Calculated with r2SCAN in VASP, the maximum shift of a host atom, density of states near the Fermi level and outward shift of the neighbours of 8 niobium vacancies are collected in the table below.

```
crystal   crystal structure                                      defect  max. shift of a host atom (Å)  DOS within 0.4 eV of the Fermi level (states/eV per atom)  mean outward shift of neighbours (Å)
NbMo                   Cmm2  Nb vacancy (site 1 of 3), cell of 23 atoms                            0.1                                                      0.754                                −0.022
NbMo2             CdI2 type                Nb vacancy, cell of 26 atoms                            0.1                                                      0.638                                −0.051
NbC               rock salt                Nb vacancy, cell of 31 atoms                            0.1                                                      0.335                                 0.025
TaNb3C4               Pm-3m                Nb vacancy, cell of 31 atoms                            0.1                                                      0.329                                 0.021
Ta3NbC4              I4/mmm                Nb vacancy, cell of 31 atoms                            0.1                                                      0.298                                 0.026
Ta3Nb2C5               C2/m                Nb vacancy, cell of 29 atoms                            0.1                                                      0.262                                 0.039
TaNb3O8                Cmmm  Nb vacancy (site 2 of 2), cell of 23 atoms                            0.3                                                      0.215                                 0.155
NbWC2                 P-6m2                Nb vacancy, cell of 31 atoms                            0.2                                                      0.215                                 0.012
```

The density of states near the Fermi level and the maximum shift of a host atom tend to move in opposite directions: crystals with a higher density of states near the Fermi level mostly show a smaller maximum shift of a host atom. On average, the density of states near the Fermi level is 0.288 states/eV per atom for the 5 crystals that contain carbon and 0.536 states/eV per atom for the rest.